The formation energy, maximum zone-centre phonon frequency without LO shift and minimum optical phonon frequency of 15 crystals that contain sodium were obtained from r2SCAN calculations run in the unnamed plane-wave code, and the results are tabulated here.

```
crystal                    formation energy (eV/atom)  max. phonon at Γ, no LO shift (cm⁻¹)  min. optical phonon at Γ (cm⁻¹)
K2NaAlF6 (Fm-3m)                                −3.47                                   591                             64.4
Na3CrF6 (P-31c)                                 −3.09                                   609                             69.5
KNaNb2O6 (R3m)                                  −2.75                                   924                            −40.8
NaSbO3 (cubic perovskite)                       −1.66                                   775                             98.7
Na2O (antifluorite)                             −1.35                                   298                            245.6
Na3CrI6 (P-31c)                                 −1.25                                   224                             20.2
Na3TaSe4 (I-43m)                                −1.16                                   268                             58.5
Na3NbSe4 (I-43m)                                −1.15                                   301                             61.5
Na5LiS6 (Amm2)                                  −1.01                                   473                            −35.6
Na3PSe2S2 (Fmm2)                                −0.99                                   545                             71.3
Na2CuPS4 (I-4)                                  −0.83                                   514                             54.1
NaScZn4P4 (P2/m)                                −0.66                                   343                             83.6
NaAuSe (P6_3/mmc)                               −0.64                                   152                             27.9
NaCuTe (P4/nmm)                                 −0.58                                   166                            −29.3
NaAuTe (P4/nmm)                                 −0.50                                   150                            −51.5
```

Of the crystals in the table, NaAuTe had the highest formation energy, at −0.50 eV/atom, and K2NaAlF6 the lowest, at −3.47 eV/atom. Crystals with a higher maximum zone-centre phonon frequency without LO shift mostly had a lower formation energy.

Na3PSe2S2 and Na2O went against this. With a maximum zone-centre phonon frequency without LO shift of 545 cm⁻¹, Na3PSe2S2 exceeded Na2O, at 298 cm⁻¹, yet the formation energy of Na3PSe2S2 was −0.99 eV/atom and thus higher than the −1.35 eV/atom of Na2O. A further exception was found for Na2CuPS4 and Na3CrI6: Na2CuPS4 had the higher maximum zone-centre phonon frequency without LO shift (514 cm⁻¹ against 224 cm⁻¹), yet its formation energy was higher than that of Na3CrI6 (−0.83 eV/atom against −1.25 eV/atom).

Imaginary phonon frequencies were written as negative numbers in the table. Where they appeared, the structure was taken to be unstable in the given form.